Maximum zone-centre phonon frequency without LO shift, lattice parameter a, Poisson's ratio and elastic constant C44 were calculated for 12 crystals of the CsCl type with PET-OMat-S in UPET 0.3.1 and are collected below.

| crystal | max. phonon at Γ, no LO shift (cm⁻¹) | a (Å) | Poisson's ratio | C44 (GPa) |
|---|---|---|---|---|
| ThBi | 94.6 | 3.944 | 0.37 | 26 |
| CaTl | 118.4 | 3.905 | 0.34 | 27 |
| BeNi | 487.3 | 2.603 | 0.30 | 141 |
| TiNi | 202.7 | 3.004 | 0.40 | 48 |
| ScCu | 187.9 | 3.250 | 0.31 | 49 |
| GaNi | 202.1 | 2.913 | 0.37 | 78 |
| AgPb | 70.7 | 3.660 | 0.44 | 13 |
| ZnCo | 258.6 | 2.880 | 0.34 | 124 |
| YRh | 136.1 | 3.432 | 0.32 | 34 |
| YAu | 94.9 | 3.604 | 0.35 | 30 |
| NbW | 229.1 | 3.247 | 0.39 | 44 |
| MgAu | 188.3 | 3.305 | 0.32 | 48 |

Crystals with a higher maximum zone-centre phonon frequency without LO shift mostly have a smaller lattice parameter a. NbW and GaNi go against the trend. Maximum zone-centre phonon frequency without LO shift: 229.1 cm⁻¹ and 202.1 cm⁻¹. Lattice parameter a: 3.247 Å and 2.913 Å, so the lattice parameter a of NbW is larger. Crystals that contain nickel: 3, mean maximum zone-centre phonon frequency without LO shift 297.4 cm⁻¹. All others: mean 153.2 cm⁻¹.